Calculations with revPBE in Quantum ESPRESSO 7.5 were carried out for 17 crystals of two elements. The table lists the resulting volume per atom and density of states near the Fermi level.

```
crystal             volume per atom (Å³)  DOS within 0.2 eV of the Fermi level (states/eV per atom)
NbB2 (P6/mmm)                      9.334                                                       0.36
V2C (CdI2 type)                   11.024                                                       0.52
GaRu (CsCl type)                  14.068                                                       0.95
Nb2C (CdI2 type)                  14.276                                                       0.45
TiSi2 (Fddd)                      14.310                                                       0.38
NiRu2 (fluorite)                  14.922                                                       1.75
CoSi (P6_3/mmc)                   15.052                                                       0.90
NbAl2 (P6/mmm)                    16.494                                                       0.61
MoAs (I4_1md)                     16.618                                                       0.75
CoSi (zinc blende)                16.648                                                       0.53
NbGa2 (P6/mmm)                    16.713                                                       0.55
Al2Ga (I4/mmm)                    17.331                                                       0.42
LuS (rock salt)                   19.611                                                       0.43
LuTe (rock salt)                  27.930                                                       0.60
InBi (P4/nmm)                     31.711                                                       0.30
TlPb2 (P6/mmm)                    32.993                                                       0.56
TlBi2 (P6/mmm)                    33.369                                                       0.51
```

The volume per atom and the density of states near the Fermi level appeared unrelated for this set. The volume per atom of NiRu2 (14.922 Å³) was close to that of CoSi (P6_3/mmc) (15.052 Å³), while the density of states near the Fermi level differed markedly, at 1.75 states/eV per atom and 0.90 states/eV per atom.